For this report I calculated the density and volume per atom of 17 crystals that contain selenium, using MACE-MPA-0+D3(BJ) in MACE 0.3.16, and the results are gathered in the table below. Unlike the other columns, the mean atomic mass comes straight from the formula rather than from the calculations.

```
crystal             density (g/cm³)  mean atomic mass (u)  volume per atom (Å³)
SeC2S2N2 (Pnma)               2.329                 27.88                 19.87
Li4TeSeO8 (Amm2)              3.768                 25.88                 11.41
Zn2Cd2TeSe3 (Fmm2)            5.521                 90.01                 27.07
H4SeCN2 (P-42_1m)             1.913                 15.38                 13.35
CaMg2ZnCd2Se6 (Cm)            4.248                 71.06                 27.78
Sn5Se2S8 (P3m1)               4.862                 67.20                 22.95
Ga8Te2Se3S3 (P3m1)            4.767                 71.63                 24.95
MgZnSe2 (R3m)                 4.207                 61.91                 24.44
GaSe (R3m)                    5.022                 74.35                 24.58
InSe (R-3m)                   5.301                 96.90                 30.35
Li4GaIn3Se8 (R3m)             4.472                 67.11                 24.92
Sb2Se2O (P4/nmm)              6.342                 83.49                 21.86
GaIn3Se4 (P3m1)               5.235                 91.26                 28.95
ZrHfSeO3 (Pmm2)               6.838                 66.11                 16.06
SiSeS (Pbcm)                  2.950                 46.37                 26.10
W3MoTe4Se4 (Cm)               9.027                122.81                 22.59
HfSeS (C2/m)                  7.052                 96.51                 22.72
```

The data suggest that the density tends to increase with the mean atomic mass, even if not every crystal follows this. One exception concerns GaSe and ZrHfSeO3. The mean atomic mass is higher for GaSe (74.35 u) than for ZrHfSeO3 (66.11 u), while the density of GaSe, at 5.022 g/cm³, is lower than that of ZrHfSeO3, at 6.838 g/cm³. The lower density of GaSe compared with ZrHfSeO3, despite its heavier atoms, is explained by the space they occupy: the volume per atom is 24.58 Å³ for GaSe and 16.06 Å³ for ZrHfSeO3. Since density is mean atomic mass over volume per atom, the larger volume more than offsets the extra mass.

It should be remembered that these calculations cannot tell us whether every one of these crystals can be made. Some are known only on paper.